The 9 crystals of space group P4/mmm in the table below are compared by their mean nearest-neighbour distance and density, which were computed with UPET 0.3.1 at the PET-OMat-S level. It should be said that the mean atomic mass does not come from the calculations but simply from the formula of each crystal.

| crystal | mean nearest-neighbour distance (Å) | density (g/cm³) | mean atomic mass (u) |
|---|---|---|---|
| CsPb4As3 | 3.1722 | 6.756 | 148.3 |
| In2AgSn | 3.1519 | 7.623 | 114.1 |
| Sc5NiAg4 | 2.9125 | 6.127 | 71.5 |
| Zr3Pd5 | 2.8107 | 9.376 | 100.7 |
| Mn4Ga5Ni | 2.6050 | 7.885 | 62.7 |
| BaTi2SnS6 | 2.5793 | 4.097 | 54.4 |
| Ni3Pt | 2.5074 | 12.716 | 92.8 |
| Ba2ZrVO6 | 2.1927 | 6.082 | 51.3 |
| GaFe2NiN | 2.0475 | 7.769 | 50.8 |

There is a tendency in the table for a higher mean atomic mass to go together with a larger mean nearest-neighbour distance, even if not every crystal fits it. Not all crystals fit this pattern, as the case of Ni3Pt and Mn4Ga5Ni shows: the mean atomic mass of Ni3Pt is higher (92.8 u against 62.7 u), while its mean nearest-neighbour distance is smaller (2.5074 Å against 2.6050 Å). This type of calculation does not reveal whether each of these crystals can be made, and some of them have only been proposed on paper.